# Young's modulus, formation energy and maximum zone-centre phonon frequency without LO shift for a set of crystals of four elements

The table lists the Young's modulus, formation energy and maximum zone-centre phonon frequency without LO shift of 13 crystals of four elements, calculated with SevenNet-0 in SevenNet 0.13.0. Unlike the other columns, the mean atomic mass was derived from the formula.

| crystal | Young's modulus (GPa) | formation energy (eV/atom) | max. phonon at Γ, no LO shift (cm⁻¹) | mean atomic mass (u) |
|---|---|---|---|---|
| Li3LaBiP (P3m1) | 55.5 | −0.847 | 352.15 | 67 |
| ZrCo6Si3Ge3 (P-6m2) | 166.8 | −0.440 | 461.80 | 57 |
| K2TaNbS6 (P4/mmm) | 86.9 | −0.942 | 336.42 | 54 |
| La2PdPtBi2 (R3m) | 63.2 | −1.019 | 110.99 | 166 |
| BaMnCoGe2 (Fdd2) | 42.4 | −0.293 | 241.03 | 79 |
| ZrHfSn2O6 (R3m) | 101.0 | −2.517 | 727.08 | 60 |
| CdSi2SnO6 (C2/c) | 96.4 | −2.151 | 967.70 | 38 |
| BaPbBr2F2 (R-3m) | 20.3 | −2.174 | 209.96 | 90 |
| MnFeNi5Pt (Immm) | 151.7 | −0.072 | 267.65 | 75 |
| ScMn3Fe3Sn6 (P6mm) | 95.9 | −0.149 | 248.54 | 84 |
| Nb2VRu3Si3 (Amm2) | 122.5 | −0.639 | 438.09 | 69 |
| Ba3Zr2TaO9 (P4/mmm) | 206.7 | −3.158 | 580.29 | 61 |
| InAuTeSe (R3m) | 18.7 | −0.284 | 185.65 | 130 |

In general, the maximum zone-centre phonon frequency without LO shift is higher where the Young's modulus is higher. Although the Young's modulus of ZrCo6Si3Ge3 (166.8 GPa) is higher than that of CdSi2SnO6 (96.4 GPa), the maximum zone-centre phonon frequency without LO shift of ZrCo6Si3Ge3 (461.80 cm⁻¹) is lower than that of CdSi2SnO6 (967.70 cm⁻¹). Likewise, the Young's modulus of ScMn3Fe3Sn6 (95.9 GPa) is higher than that of Li3LaBiP (55.5 GPa), while the maximum zone-centre phonon frequency without LO shift of ScMn3Fe3Sn6 (248.54 cm⁻¹) is lower than that of Li3LaBiP (352.15 cm⁻¹). For CdSi2SnO6 and ScMn3Fe3Sn6, the Young's modulus differs only slightly (96.4 GPa against 95.9 GPa), whereas the maximum zone-centre phonon frequency without LO shift differs considerably (967.70 cm⁻¹ against 248.54 cm⁻¹).